For 11 crystals of space group R3, the minimum direct gaps were obtained from PBE0@PBE calculations carried out with GPAW, and the results are collected in the following table. The underlying structures are those obtained from an earlier relaxation with PBEsol. The mean atomic mass given in the table is derived from the composition rather than from the calculations.

| crystal | minimum direct gap (eV) | mean atomic mass (u) |
|---|---|---|
| LiHf2InO6 | 6.7 | 57 |
| YAlO3 | 6.6 | 33 |
| AlGaO3 | 6.5 | 29 |
| Li2TaSbO6 | 6.1 | 41 |
| NaLiTa2O6 | 5.9 | 49 |
| Li2ZrTeO6 | 5.9 | 33 |
| HfZn2GeO6 | 5.7 | 48 |
| HfZn2SnO6 | 5.3 | 52 |
| Hf3Si3N8 | 4.8 | 52 |
| Li7BiO6 | 4.6 | 25 |
| HfZn2PbO6 | 4.0 | 61 |

Among the crystals in the table, LiHf2InO6 has the largest minimum direct gap, at 6.7 eV, while HfZn2PbO6 has the smallest, at 4.0 eV. Within this set, the minimum direct gap does not follow the mean atomic mass in any recognizable way. For the 3 crystals that contain zinc, the minimum direct gap averages 5.0 eV. The other crystals have a mean value of 5.9 eV. Descending one group of the periodic table, as in HfZn2GeO6 5.7 eV, HfZn2SnO6 5.3 eV, HfZn2PbO6 4.0 eV, the minimum direct gap falls steadily.